Crystals of space group P4/mmm: density of states near the Fermi level, maximum atomic spin moment and degree of spin polarisation near the Fermi level

The table lists the density of states near the Fermi level, maximum atomic spin moment and degree of spin polarisation near the Fermi level of 14 crystals of space group P4/mmm. All values were calculated with LDA in VASP. The geometries come from an earlier relaxation with PBE.

| crystal | DOS within 0.2 eV of the Fermi level (states/eV per atom) | max. spin moment of an atom (μB) | degree of spin polarisation (%) |
|---|---|---|---|
| Mn2GaFeC | 0.846 | 1.3 | 30 |
| Nb2MnFe | 0.850 | 0.9 | 48 |
| SrCaRu2O6 | 0.738 | 0.9 | 14 |
| FeAuPd6 | 1.062 | 3.2 | 28 |
| Fe2CoPd | 0.860 | 2.8 | 62 |
| FeMo | 0.940 | 2.5 | 2 |
| CoPdRu2 | 1.449 | 0.9 | 5 |
| CoMo | 0.983 | 1.7 | 36 |
| CoNi2Pd | 1.253 | 1.7 | 66 |
| La2TiFeO6 | 0.355 | 2.4 | 42 |
| MnFeW2 | 1.226 | 1.6 | 41 |
| Al2CoNi | 0.658 | 0.2 | 4 |
| TiMnPb2O6 | 0.176 | 2.7 | 97 |
| Mn3Fe2Ni5 | 1.039 | 3.4 | 60 |

The lowest density of states near the Fermi level belongs to TiMnPb2O6 (0.176 states/eV per atom). The highest belongs to CoPdRu2 (1.449 states/eV per atom). We find no clear link between the maximum atomic spin moment and the density of states near the Fermi level here. Crystals that contain oxygen number 3. On average their density of states near the Fermi level is 0.423 states/eV per atom, against 1.015 states/eV per atom for the others.